This table lists the minimum optical phonon frequency, volume per atom and bulk modulus of 13 crystals of space group Cm. All values were calculated with PBEsol in VASP.

```
crystal,min. optical phonon at Γ (cm⁻¹),volume per atom (Å³),bulk modulus (GPa)
Al2GaSb2As,59,26.98,58.50
Al6As5P,73,22.48,74.64
Al2GaSb2N,49,20.97,73.67
MgZn3O4,97,11.86,138.91
Hg2SeS,20,27.24,54.46
TaNbP4,157,15.59,171.87
Si2Ge3Sn,62,23.69,68.52
Ga5InSb3As3,35,26.44,56.26
In4SbAs2P,36,29.02,53.69
B3SbAsP,145,14.16,135.42
Al2GaIn2As5,48,24.82,64.50
Ga5Sb4As,48,27.31,54.20
Bi3SbTe3S3,36,29.60,25.67
```

Of the crystals listed, TaNbP4 has the highest minimum optical phonon frequency (157 cm⁻¹) and Hg2SeS the lowest (20 cm⁻¹). As a rule, the minimum optical phonon frequency is higher where the bulk modulus is higher. This is a tendency, not a strict law. Hg2SeS and Bi3SbTe3S3 are an example where the tendency fails: the bulk modulus of Hg2SeS is higher (54.46 GPa against 25.67 GPa), and still its minimum optical phonon frequency, 20 cm⁻¹, is lower than the 36 cm⁻¹ found for Bi3SbTe3S3. On average, the minimum optical phonon frequency is 103 cm⁻¹ for the 4 crystals that contain phosphorus, and 50 cm⁻¹ for the rest.